### Isotopically pure lattice thermal conductivity at 300 K, longitudinal speed of sound and elastic constant C44 of crystals that contain magnesium

Below are 6 crystals that contain magnesium with their isotopically pure lattice thermal conductivity at 300 K, longitudinal speed of sound and elastic constant C44. All values were calculated with PBEsol using VASP.

```
crystal                    lattice thermal conductivity at 300 K, single isotopes (W/(m K))  longitudinal speed of sound (km/s)  C44 (GPa)
MgZnTe2 (P3m1)                                                                         7.71                                 3.7      12.02
CsMgF3 (cubic perovskite)                                                              3.63                                 5.1      51.87
RbMgF3 (cubic perovskite)                                                              5.03                                 5.7      50.02
KMgF3 (cubic perovskite)                                                               6.16                                 6.6      46.36
MgGa2GeN4 (I-4)                                                                       81.97                                 7.6     136.09
Mg3Zn2O5 (R-3m)                                                                        9.72                                 7.7      76.67
```

As a rule, a higher longitudinal speed of sound goes with a higher elastic constant C44, though not in every case. An exception: KMgF3, with longitudinal speed of sound 6.6 km/s, has an elastic constant C44 of 46.36 GPa, while CsMgF3, with longitudinal speed of sound 5.1 km/s, has 51.87 GPa. So KMgF3 has the higher longitudinal speed of sound, but its elastic constant C44 is lower.